## Calculated density and mean nearest-neighbour distance for a set of crystals of three elements

The following table reports calculated values of the density and mean nearest-neighbour distance for 13 crystals of three elements, obtained at the PET-OMat-S level in UPET.

| crystal | structure | density (g/cm³) | mean nearest-neighbour distance (Å) |
|---|---|---|---|
| FeCu5Sn6 | R-3 | 7.9 | 2.58 |
| AlNi2Mo | Heusler | 7.8 | 2.56 |
| Pb2SeS | P2/m | 7.6 | 3.04 |
| In3Ni2Cu | Cmmm | 8.1 | 2.64 |
| Ti2AlPt | I4/mmm | 8.4 | 2.74 |
| HfMoSi | half-Heusler | 8.6 | 2.67 |
| TaMnAl10 | P312 | 4.6 | 2.72 |
| Li2InPb | P6_3/mmc | 5.4 | 2.94 |
| Al2Ga3P5 | Imm2 | 3.3 | 2.38 |
| GaInAs2 | Aem2 | 5.2 | 2.54 |
| ZrTiN2 | C2/m | 6.3 | 2.17 |
| Co7Au2Sn3 | P3m1 | 10.8 | 2.55 |
| Ta6AlPt | P-4m2 | 15.5 | 2.66 |

At one end of the range of densities stands Ta6AlPt with 15.5 g/cm³, at the other Al2Ga3P5 with 3.3 g/cm³. Across the table, the density and the mean nearest-neighbour distance appear largely unrelated.